For this exercise we took 17 crystals of space group I-4 and calculated their longitudinal speed of sound, transverse speed of sound and volume per atom with PBE, using VASP. The results are in the table.

```
crystal,longitudinal speed of sound (km/s),transverse speed of sound (km/s),volume per atom (Å³)
Ga2HgTe4,2.74,1.6,33.685
AlGaAg2Te4,3.43,1.8,31.532
GaInCdSe4,3.12,1.8,28.387
Sc2CdS4,3.54,1.8,27.578
Ga2CdSe4,3.37,1.9,27.015
ZnAlGaSe4,3.90,2.3,24.972
ZnAl2Se4,4.12,2.4,24.847
Mg2SiSnP4,6.06,3.3,23.293
BeCdSn2P4,5.14,2.9,22.972
Si9Pb,6.56,3.9,21.985
Al2CuAgS4,5.45,2.7,20.145
Zn2SiGeP4,6.30,3.7,19.912
Li2AlBS4,6.65,3.7,17.559
GaPO4,4.25,2.6,15.604
LiMnAsO4,4.67,2.3,14.080
SnCO4,3.89,2.0,13.139
LuYV2O8,6.21,3.2,11.774
```

The transverse speed of sound was highest for Si9Pb at 3.9 km/s and lowest for Ga2HgTe4 at 1.6 km/s. Next we compared the longitudinal speed of sound with the transverse speed of sound. Crystals with a higher longitudinal speed of sound mostly had a higher transverse speed of sound as well, though not in every case.

The trend did not hold for every pair. Sc2CdS4 had the higher longitudinal speed of sound (3.54 km/s against 3.37 km/s), yet its transverse speed of sound (1.8 km/s) was lower than that of Ga2CdSe4 (1.9 km/s). We split the table into two groups. The 3 crystals that contain silicon had a mean transverse speed of sound of 3.6 km/s, and the rest had a mean of 2.4 km/s.